**Calculated volume per atom and bulk modulus, crystals of three elements**

The table below lists the volume per atom and bulk modulus of 13 crystals of three elements, all calculated with r2SCAN in the unnamed code.

```
crystal,structure,volume per atom (Å³),bulk modulus (GPa)
CsCd4P3,R-3m,26.315,44
La4Bi3Sb,Pm-3m,36.526,52
Hg3SeS2,Imm2,27.164,55
Mg6TeSe5,C2/m,21.466,62
ThPTe,P4/nmm,26.646,80
ZnGeP2,P-4m2,19.857,85
Ba3Sn2O7,I4/mmm,15.468,125
Sc3AlN4,Pm,12.580,168
ZnWO3,C2/m,11.290,173
Al2RhIr,P3m1,14.435,176
Ta4GeC3,P-43m,16.126,182
LiIr2Si,Heusler,12.002,253
Nb3MoN4,P-6m2,10.499,339
```

Crystals with a larger volume per atom mostly had a lower bulk modulus. Against this tendency, the bulk modulus of Ta4GeC3 (182 GPa) was higher than that of Sc3AlN4 (168 GPa), even though Ta4GeC3 had the larger volume per atom (16.126 Å³ against 12.580 Å³). La4Bi3Sb came out with the largest volume per atom (36.526 Å³), while Nb3MoN4 had the smallest volume per atom (10.499 Å³).